The following table gives the formation energy and elastic constant C44 of 9 crystals of space group I4_1/amd that contain oxygen. Every value in it was calculated with SevenNet-0 in SevenNet 0.13.0.

| crystal | formation energy (eV/atom) | C44 (GPa) |
|---|---|---|
| TiO2 | -3.09 | 41 |
| SnSiO4 | -2.12 | 83 |
| BSbO4 | -1.73 | 115 |
| ZrSiO4 | -3.12 | 86 |
| SnO2 | -1.62 | 29 |
| CaZnO2 | -2.15 | 40 |
| HfSiO4 | -3.23 | 94 |
| HfNbO4 | -2.88 | 46 |
| HfO2 | -3.59 | 30 |

I find the highest formation energy for SnO2, at -1.62 eV/atom, and the lowest for HfO2, at -3.59 eV/atom. In this set, the formation energy and the elastic constant C44 appear to vary independently of each other. I would single out SnSiO4 and CaZnO2: close in formation energy (-2.12 eV/atom, -2.15 eV/atom), clearly apart in elastic constant C44 (83 GPa, 40 GPa).